# A look at crystals of three elements through their densities of states near the Fermi level

Using VASP and the r2SCAN+rVV10 method, we computed the densities of states near the Fermi level for 18 crystals of three elements, and the table gathers them in one place. The atomic positions and cell shapes come from an earlier relaxation with r2SCAN, a different method from the one used for the values themselves. One column is different in kind: the mean atomic mass is simply worked out from the formula of each crystal.

| crystal | structure | mean atomic mass (u) | DOS within 0.2 eV of the Fermi level (states/eV per atom) |
|---|---|---|---|
| Ti2SiGe | C2/m | 49 | 0.513 |
| In2GeS4 | I-4m2 | 62 | 0.123 |
| Ta4NbC5 | R-3m | 88 | 0.334 |
| Ni4SiGe3 | Pm | 60 | 0.264 |
| GaPt6Bi | P4/mmm | 181 | 0.457 |
| InSnO4 | I-4m2 | 50 | 1.092 |
| SiSn2C | P2_1/m | 69 | 0.067 |
| Ti4CN3 | Cmmm | 31 | 0.356 |
| Cu3Ag3Sn2 | P-6m2 | 94 | 0.253 |
| Ga3Cu3Sn2 | P4mm | 80 | 0.376 |
| TaWSi4 | Cmmm | 80 | 0.226 |
| TiNbCo6 | P4/mmm | 62 | 0.798 |
| Hf3Ta3C4 | P3m1 | 113 | 0.413 |
| NiPtGe2 | Pmn2_1 | 100 | 0.318 |
| Cu3Sn2Bi3 | P4mm | 132 | 0.457 |
| YRu2Si2 | I4/mmm | 69 | 0.460 |
| VMoB2 | Amm2 | 42 | 0.439 |
| Ca4SnBi | P4mm | 81 | 0.682 |

No crystal here exceeds InSnO4 in density of states near the Fermi level, which reaches 1.092 states/eV per atom, and none falls below SiSn2C, at 0.067 states/eV per atom. Knowing the density of states near the Fermi level of a crystal here tells us little about its mean atomic mass. Cu3Sn2Bi3 and YRu2Si2 are a near match in density of states near the Fermi level (0.457 states/eV per atom and 0.460 states/eV per atom) but not in mean atomic mass, which is 132 u for Cu3Sn2Bi3 and 69 u for YRu2Si2.